Crystals that contain tungsten: density and mean nearest-neighbour distance

For 19 crystals that contain tungsten, we calculated the density and mean nearest-neighbour distance. The calculations used LDA and were carried out in VASP. The mean atomic mass is not a computed result. It follows directly from each formula.

| crystal | structure | mean atomic mass (u) | density (g/cm³) | mean nearest-neighbour distance (Å) |
|---|---|---|---|---|
| RuW | P4/mmm | 142.45 | 16.46 | 2.7147 |
| Ta3WC4 | C2/m | 96.84 | 15.06 | 2.1733 |
| ReWMo2O12 | Imm2 | 47.12 | 5.82 | 1.8205 |
| Ta3WC4 | C2/c | 96.84 | 15.09 | 2.1837 |
| WSeO6 | P6/mmm | 44.85 | 5.49 | 1.8380 |
| TaWSiC | R3m | 101.22 | 12.74 | 2.2554 |
| WTeO6 | P4/mmm | 50.93 | 6.28 | 1.8877 |
| WMo3N2 | P-4m2 | 83.28 | 11.87 | 2.0713 |
| W2Ge3 | I4/mmm | 117.11 | 13.19 | 2.6579 |
| CoCuW | P3_112 | 102.11 | 14.05 | 2.4919 |
| Hf3WO8 | P-4m2 | 70.61 | 11.48 | 2.0739 |
| WBrO2 | P4/mmm | 73.94 | 6.73 | 2.0552 |
| Nb2WMo3 | P3m1 | 109.58 | 11.49 | 2.7306 |
| WSiGe | Cmcm | 94.85 | 11.29 | 2.6169 |
| VWSi4 | F222 | 57.85 | 7.49 | 2.4804 |
| VW2MoSi8 | P4/mmm | 61.60 | 7.87 | 2.5486 |
| VWSi2 | Pmmm | 72.74 | 9.13 | 2.4931 |
| VWGe2 | Pmm2 | 95.01 | 10.88 | 2.5391 |
| IrW | P4/mmm | 188.03 | 21.47 | 2.7357 |

In most cases, the crystals with the larger mean nearest-neighbour distance also show the higher mean atomic mass. VW2MoSi8 and Ta3WC4 (C2/m) break the pattern. The mean nearest-neighbour distance of VW2MoSi8, 2.5486 Å, is larger than the 2.1733 Å of Ta3WC4 (C2/m). Even so, its mean atomic mass is lower: 61.60 u against 96.84 u. One more pair runs against the pattern, VWSi4 and WMo3N2. Of the two, VWSi4 has the larger mean nearest-neighbour distance, 2.4804 Å against 2.0713 Å. Its mean atomic mass is still lower, at 57.85 u compared with 83.28 u for WMo3N2. IrW has the largest mean nearest-neighbour distance in the table. The smallest belongs to ReWMo2O12.